Bulk modulus and transverse speed of sound in a set of crystals of four elements

This table reports calculated bulk modulus and transverse speed of sound for 19 crystals of four elements. The calculations were made with PBEsol in VASP. The column of mean atomic masses is derived from the formulas alone.

```
crystal      structure  bulk modulus (GPa)  transverse speed of sound (km/s)  mean atomic mass (u)
Al2Ga2SiO8        C2/m               182.0                             4.726                    27
HfNb2CN2        I4/mmm               308.3                             4.054                    67
HfVSn2O8          Immm               209.2                             3.644                    50
Zr4Zn3SnO12       Im-3               195.4                             3.594                    44
AlGa2SbP2         P3m1                70.9                             3.019                    58
NbV3Fe4Sb4       P-43m               179.2                             2.814                    80
Sc2GaInS6           R3                85.1                             2.714                    47
Sr5CaBi2N2      I4/mmm                49.2                             2.680                    92
Li2Mg2BiAs       P-4m2                40.6                             2.594                    58
Sc2PdPtSb2       P-4m2               118.1                             2.558                   106
Zn2GeSnAs4         I-4                64.0                             2.542                    78
Hf4CoIr3Sb4      P-43m               166.5                             2.485                   153
BaCa3Sb2O         I4mm                41.6                             2.430                    74
AlIn2SbAs2        P3m1                53.7                             2.215                    88
Al2GaIn3Sb6       P31m                46.5                             2.129                   100
Na3P2NO6          Imm2                23.3                             2.090                    20
In4SbAs2P         P3m1                53.2                             2.079                    95
Ga2TeSeS            Cc                25.8                             1.960                    76
Cu2Ag2TeSe        P4mm                85.1                             1.236                    92
```

Of the crystals in the table, Al2Ga2SiO8 has the highest transverse speed of sound (4.726 km/s) and Cu2Ag2TeSe the lowest (1.236 km/s). The table shows a general trend of higher bulk moduli in crystals with higher transverse speeds of sound. The tendency does not hold for Li2Mg2BiAs and Cu2Ag2TeSe. The transverse speed of sound is 2.594 km/s for Li2Mg2BiAs and 1.236 km/s for Cu2Ag2TeSe, so it is higher for Li2Mg2BiAs, whereas the bulk modulus of Li2Mg2BiAs (40.6 GPa) is lower than that of Cu2Ag2TeSe (85.1 GPa). Averaged over the 3 crystals that contain hafnium, the transverse speed of sound is 3.394 km/s. For the rest of the table, the mean is 2.586 km/s.